For 19 crystals of space group Cm, the table gives the mean nearest-neighbour distance and density as calculated with LDA. The calculations were run in CP2K 2026.2.

| crystal | mean nearest-neighbour distance (Å) | density (g/cm³) |
|---|---|---|
| Al5CoCu | 2.4802 | 4.460 |
| ScAl2InSe6 | 2.4827 | 4.934 |
| PbTe3S | 2.8342 | 6.835 |
| Si4Ge7Sn | 2.3855 | 4.690 |
| GaIn3Bi2Sb2 | 2.7421 | 6.656 |
| AlIn2PN2 | 2.0641 | 5.317 |
| Mg2ZnCd2O5 | 2.0003 | 5.295 |
| MoTeS | 2.4854 | 6.618 |
| GeSnTe2 | 2.8774 | 6.542 |
| Si7Ge4Pb | 2.3669 | 4.487 |
| Mg2ZnCd2HgO6 | 2.0097 | 6.429 |
| Al5InAs2N4 | 2.0100 | 4.412 |
| Cd4TeS3 | 2.5499 | 5.277 |
| AlB5P2N4 | 1.5147 | 2.536 |
| GaSbAs2 | 2.4912 | 5.697 |
| AlB4PN4 | 1.4943 | 2.331 |
| BiSb3Te3Se3 | 2.9315 | 6.875 |
| MnZnTe2 | 2.6154 | 5.564 |
| MgZnCdO3 | 1.9915 | 5.384 |

Of all the crystals here, BiSb3Te3Se3 has the highest density (6.875 g/cm³), while AlB4PN4 has the lowest (2.331 g/cm³). Looking down the columns, the crystals with the higher density usually also have the larger mean nearest-neighbour distance. MgZnCdO3 and Al5CoCu go against this. The density of MgZnCdO3 is higher (5.384 g/cm³ against 4.460 g/cm³), but its mean nearest-neighbour distance is smaller than that of Al5CoCu (1.9915 Å against 2.4802 Å). Of Mg2ZnCd2HgO6 and ScAl2InSe6, Mg2ZnCd2HgO6 has the higher density, 6.429 g/cm³ to 4.934 g/cm³, and still its mean nearest-neighbour distance (2.0097 Å) is smaller than that of ScAl2InSe6 (2.4827 Å). So this pair breaks the tendency too. If you separate the 3 crystals that contain phosphorus from the others, the mean density comes to 3.395 g/cm³ for them and 5.635 g/cm³ for the rest.